Using CP2K with PBE, I obtained volume per atom and density of states near the Fermi level for 7 crystals of space group Amm2. These are listed in the table. The column with the mean atomic mass comes from the formulas, not from the calculations.

| crystal | volume per atom (Å³) | mean atomic mass (u) | DOS within 0.2 eV of the Fermi level (states/eV per atom) |
|---|---|---|---|
| Ca2ZnPt | 24.9 | 85 | 0.56 |
| Zr2In3Au3 | 20.7 | 140 | 0.55 |
| Hf2In3Au3 | 20.5 | 162 | 0.50 |
| Ti2In3Au3 | 19.3 | 129 | 0.69 |
| Si4Ge3C | 18.8 | 43 | 0.10 |
| Hf3TiN2 | 14.7 | 102 | 0.45 |
| IrWO5 | 13.2 | 65 | 0.24 |

The highest density of states near the Fermi level in the table belongs to Ti2In3Au3 (0.69 states/eV per atom), the lowest to Si4Ge3C (0.10 states/eV per atom). Sorting by volume per atom shows a tendency: the crystals with a larger volume per atom mostly have a higher density of states near the Fermi level. An exception is Zr2In3Au3: its volume per atom (20.7 Å³) is larger than that of Ti2In3Au3 (19.3 Å³), yet its density of states near the Fermi level (0.55 states/eV per atom) is lower than that of Ti2In3Au3 (0.69 states/eV per atom).